# Films that contain nitrogen: surface energy, electron affinity and minimum direct gap

Using VASP at the PBE level, we have calculated the surface energy, electron affinity and minimum direct gap of 16 films that contain nitrogen, and the table below sets them side by side.

| crystal | crystal structure | film | surface energy (J/m²) | electron affinity (eV) | minimum direct gap (eV) |
|---|---|---|---|---|---|
| ScAlGaN3(010) | C2/c | 13.9 Å | 1.7 | 2.751 | 1.74 |
| AlN(10-10) | wurtzite | 13.5 Å | 2.1 | 2.961 | 2.77 |
| LaNO4(110) | I4_1/amd | 7.5 Å | 0.5 | 3.023 | 3.05 |
| Si2N2O(110) | Cmc2_1 | 14.2 Å | 1.8 | 3.037 | 3.82 |
| Y2ScInN4(010) | Cm | 6.8 Å | 1.9 | 3.047 | 0.73 |
| HfGeN2O(010) | Cc | 6.2 Å | 1.3 | 3.160 | 1.82 |
| Sc2AlIn2N5(010) | Imm2 | 6.9 Å | 0.8 | 3.277 | 0.93 |
| MgSiN2(11-20) | R3m | 7.7 Å | 1.0 | 3.326 | 1.49 |
| Sc2InN3(10-10) | P-3m1 | 11.2 Å | 2.6 | 3.438 | 0.38 |
| AlGaIn3As3N2(010) | Cm | 3.9 Å | 0.3 | 3.653 | 1.98 |
| AlGa2N3(11-20) | P3m1 | 6.4 Å | 1.8 | 3.972 | 1.84 |
| ZnSiN2(11-20) | R3m | 6.2 Å | 1.0 | 4.241 | 1.45 |
| InBPN(11-20) | P3m1 | 10.1 Å | 0.6 | 4.291 | 0.30 |
| ScAlInN3(11-20) | P3m1 | 6.3 Å | 1.8 | 4.325 | 0.17 |
| Ga2AsN(11-20) | R3m | 5.4 Å | 0.4 | 4.588 | 0.65 |
| CdSiN2(11-20) | R3m | 7.9 Å | 0.3 | 4.637 | 0.54 |

On the whole, crystals with a larger minimum direct gap tend to have a smaller electron affinity, although the trend is not without exceptions. The tendency does not hold for AlGa2N3(11-20) and Y2ScInN4(010). With a larger minimum direct gap (1.84 eV against 0.73 eV), AlGa2N3(11-20) still has a larger electron affinity (3.972 eV against 3.047 eV). Another case of this kind is Si2N2O(110) set beside ScAlGaN3(010): the minimum direct gap of Si2N2O(110) is larger (3.82 eV versus 1.74 eV), whereas its electron affinity is larger, 3.037 eV against 2.751 eV for ScAlGaN3(010). If we separate out the 3 crystals that contain oxygen, their mean minimum direct gap comes to 2.90 eV, compared with 1.15 eV for the others. The minimum direct gap ranges from 0.17 eV for ScAlInN3(11-20) up to 3.82 eV for Si2N2O(110).